The 8 point defects in crystals that contain hafnium in the following table are characterised by their change in volume per atom, density of states near the Fermi level and distance to the site's neighbours, each value being the result of a calculation with PBEsol in the unnamed code.

```
crystal,crystal structure,defect,change in volume (%),DOS within 0.4 eV of the Fermi level (states/eV per atom),mean distance to neighbours (Å)
HfNb2,P-3m1,16.7% Mn,-2.86,1.3,2.98
Hf5Te4,I4/m,"P-doped, cell of 27 atoms",-1.15,0.6,2.67
Hf2Ni2Si3,Cmcm,"Ge-doped, cell of 28 atoms",0.59,0.4,2.36
Hf8C5,R-3m,"O-doped, cell of 26 atoms",-0.86,0.4,2.31
Hf2CrCN2,P3m1,12.5% Pb,3.86,0.3,2.43
Hf2Ta3NbN6,P-6m2,"Sb-doped, cell of 48 atoms",1.46,0.3,2.34
Zr3HfCN3,Amm2,"Ti-doped, cell of 32 atoms",-0.94,0.3,2.24
Y4HfN5,I4/m,"B-doped, cell of 30 atoms",1.78,0.1,2.42
```

A tendency can be seen between the two properties, in that a higher density of states near the Fermi level usually comes with a smaller change in volume per atom. The tendency does not hold everywhere. Compared with Ti-doped Zr3HfCN3, Ge-doped Hf2Ni2Si3 has the higher density of states near the Fermi level (0.4 states/eV per atom against 0.3 states/eV per atom) but a change in volume per atom that is larger, 0.59 % against -0.94 %. Averaged over the 4 crystals that contain nitrogen, the density of states near the Fermi level comes to 0.2 states/eV per atom, compared with 0.7 states/eV per atom for the remainder. The densities of states near the Fermi level range from 0.1 states/eV per atom for B-doped Y4HfN5 up to 1.3 states/eV per atom for HfNb2 with 16.7% Mn.